## Calculated birefringence and minimum direct gap for crystals of space group P6_3/mmc that contain oxygen

Below you find the birefringence and minimum direct gap for 10 crystals of space group P6_3/mmc that contain oxygen. The numbers are calculated values. We used PBEsol in the unnamed plane-wave code.

```
crystal  birefringence, extraordinary less ordinary index  minimum direct gap (eV)
YAlO3                                              -0.045                    3.944
LiScO2                                             -0.295                    3.776
LiYO2                                              -0.239                    3.362
LaAgO2                                             -0.067                    2.995
YAgO2                                              -0.079                    2.855
YCuO2                                              -0.135                    2.743
AlAgO2                                             -0.171                    2.615
SrO                                                 0.015                    2.609
YAuO2                                              -0.140                    2.586
CuScO2                                             -0.164                    2.328
```

The largest minimum direct gap belongs to YAlO3 (3.944 eV). The smallest minimum direct gap belongs to CuScO2 (2.328 eV). There is no clear link between the minimum direct gap and the birefringence here.